## Calculated formation energy and mean nearest-neighbour distance for crystals that contain tantalum

What follows is a table of formation energy and mean nearest-neighbour distance for 9 crystals that contain tantalum, computed with SevenNet-l3i5 in SevenNet. These calculations say nothing about whether every one of these crystals can be synthesised, and some exist only on paper.

| crystal | formation energy (eV/atom) | mean nearest-neighbour distance (Å) |
|---|---|---|
| Ta3Al3N8 (Pm) | -1.1219 | 1.912 |
| Sr2ScTaO6 (Amm2) | -3.1396 | 2.128 |
| TiTaCN (R3m) | -1.1283 | 2.169 |
| TaNbC2 (Pmmn) | -0.5827 | 2.235 |
| Hf2Ta2NbC5 (R-3m) | -0.7879 | 2.264 |
| Ta2BP (R-3m) | -0.7176 | 2.349 |
| Ta3Co2Mo (Fmm2) | -0.2311 | 2.552 |
| TaCoIr (Imma) | -0.3909 | 2.569 |
| Ti4TaAlGa4 (C2/m) | -0.4306 | 2.790 |

There is a tendency for a higher formation energy to go with a larger mean nearest-neighbour distance. It is a tendency, not a strict rule. An example that does not fit is Ta3Co2Mo, whose formation energy of -0.2311 eV/atom is higher than the -0.4306 eV/atom of Ti4TaAlGa4, while its mean nearest-neighbour distance, at 2.552 Å, is smaller than the 2.790 Å of Ti4TaAlGa4.